Computed values of the Young's modulus, effective hole mass and Poisson's ratio are given for 7 crystals of two elements. We used vdW-DF-cx within SIESTA.

| crystal | structure | Young's modulus (GPa) | hole mass (mₑ) | Poisson's ratio |
|---|---|---|---|---|
| PbS | rock salt | 80.8 | 0.1 | 0.27 |
| ZnO | P4_2/mnm | 105.0 | 0.4 | 0.37 |
| TiO2 | I4_1/amd | 156.1 | 1.4 | 0.36 |
| GaN | wurtzite | 266.2 | 0.4 | 0.26 |
| BN | wurtzite | 860.3 | 0.7 | 0.12 |
| AlN | wurtzite | 299.2 | 0.6 | 0.25 |
| MgTe | rock salt | 82.1 | 0.3 | 0.22 |

The Young's modulus reaches its maximum of 860.3 GPa for BN. Its minimum, 80.8 GPa, belongs to PbS. We observe a positive trend between the effective hole mass and the Young's modulus. Exceptions may occur. Compare TiO2 with AlN. The effective hole mass is larger for TiO2 (1.4 mₑ against 0.6 mₑ). The Young's modulus is lower for TiO2 (156.1 GPa against 299.2 GPa). For the 3 crystals that contain nitrogen, the Young's modulus averages 475.2 GPa. For the others, it averages 106.0 GPa. Moving one element down its group gives BN 860.3 GPa, AlN 299.2 GPa, GaN 266.2 GPa. The Young's modulus decreases steadily.